The mean nearest-neighbour distance and minimum direct gap of crystals that contain arsenic

For 17 crystals that contain arsenic, we calculated the mean nearest-neighbour distance and minimum direct gap with PBE+D3(BJ), using CP2K, and gathered the results in the table. One property here is not a result of the calculations at all: the mean atomic mass follows from the formula alone.

<table>
<tr><th>crystal</th><th>structure</th><th>mean nearest-neighbour distance (Å)</th><th>minimum direct gap (eV)</th><th>mean atomic mass (u)</th></tr>
<tr><td>RbLaAsCl</td><td>R3m</td><td>3.11</td><td>1.836</td><td>83.69</td></tr>
<tr><td>AsI3</td><td>P-31m</td><td>2.88</td><td>1.921</td><td>113.91</td></tr>
<tr><td>Ba8As4H2O</td><td>I4/mmm</td><td>2.84</td><td>0.762</td><td>94.42</td></tr>
<tr><td>NaMgAs</td><td>P4/nmm</td><td>2.77</td><td>1.103</td><td>40.74</td></tr>
<tr><td>Al5Sb3As2</td><td>I-4m2</td><td>2.56</td><td>0.912</td><td>65.00</td></tr>
<tr><td>SrCa3Zn2As4</td><td>Amm2</td><td>2.56</td><td>0.224</td><td>63.83</td></tr>
<tr><td>AlInAs2</td><td>R3m</td><td>2.50</td><td>0.491</td><td>72.91</td></tr>
<tr><td>Al2GaIn2As5</td><td>R3m</td><td>2.49</td><td>0.161</td><td>72.79</td></tr>
<tr><td>Al4SbAs3</td><td>R3m</td><td>2.48</td><td>0.791</td><td>56.81</td></tr>
<tr><td>GaAlAs2</td><td>R3m</td><td>2.46</td><td>0.840</td><td>61.64</td></tr>
<tr><td>Ga4As3P</td><td>I-42m</td><td>2.41</td><td>0.655</td><td>66.83</td></tr>
<tr><td>Al4As3P</td><td>I-42m</td><td>2.41</td><td>1.545</td><td>45.46</td></tr>
<tr><td>Al2GaAsP2</td><td>P3m1</td><td>2.38</td><td>1.692</td><td>43.43</td></tr>
<tr><td>Ga3AsP2</td><td>Imm2</td><td>2.38</td><td>1.204</td><td>57.67</td></tr>
<tr><td>Al5AsP4</td><td>Imm2</td><td>2.37</td><td>1.474</td><td>33.37</td></tr>
<tr><td>Al2BAs3</td><td>P3m1</td><td>2.26</td><td>0.429</td><td>48.26</td></tr>
<tr><td>AlBAs2</td><td>P-4m2</td><td>2.22</td><td>0.787</td><td>46.91</td></tr>
</table>

- There is a clear tendency here for a higher mean atomic mass to come with a larger mean nearest-neighbour distance.
- The trend does not hold for Ga4As3P and NaMgAs. With 66.83 u against 40.74 u, Ga4As3P is the one whose mean atomic mass is higher, but its mean nearest-neighbour distance is smaller (2.41 Å against 2.77 Å).
- No crystal in the table exceeds the mean nearest-neighbour distance of RbLaAsCl, at 3.11 Å, and none falls below that of AlBAs2, at 2.22 Å.

One caution applies here. Whether every one of these crystals can be made is not something such calculations reveal, and some are known only on paper.